### Computed elastic constant C12, mean nearest-neighbour distance, formation energy and lattice thermal conductivity at 300 K for crystals that contain antimony

We calculated the elastic constant C12, mean nearest-neighbour distance, formation energy and lattice thermal conductivity at 300 K of 7 crystals that contain antimony. The calculations used PBEsol and were run in VASP 6.6.1.

```
crystal                C12 (GPa)  mean nearest-neighbour distance (Å)  formation energy (eV/atom)  lattice thermal conductivity at 300 K (W/(m K))
ScNiSb (half-Heusler)       63.8                                2.614                     −0.9485                                             15.2
KLi2Sb (Heusler)            10.3                                3.087                     −0.5174                                              1.6
NbFeSb (half-Heusler)      105.2                                2.550                     −0.4180                                             27.5
Ga4SbAs3 (P-43m)            45.2                                2.489                     −0.2387                                             23.2
AlGa4Sb5 (R3m)              32.0                                2.648                     −0.1156                                             25.3
GaAlSb2 (P-4m2)             21.5                                2.656                     −0.1089                                             33.0
Al2InSb3 (P3m1)             32.7                                2.691                     −0.0856                                             13.1
```

As a tendency, the mean nearest-neighbour distance is smaller in crystals whose elastic constant C12 is higher. ScNiSb and Ga4SbAs3 break the tendency. With 63.8 GPa, ScNiSb has a higher elastic constant C12 than Ga4SbAs3, which has 45.2 GPa. Yet the mean nearest-neighbour distance of ScNiSb, 2.614 Å, is larger than that of Ga4SbAs3, 2.489 Å.

The elastic constant C12 ranges from 10.3 GPa for KLi2Sb to 105.2 GPa for NbFeSb. The 3 crystals that contain aluminium have a mean elastic constant C12 of 28.7 GPa. The others have a mean of 56.1 GPa.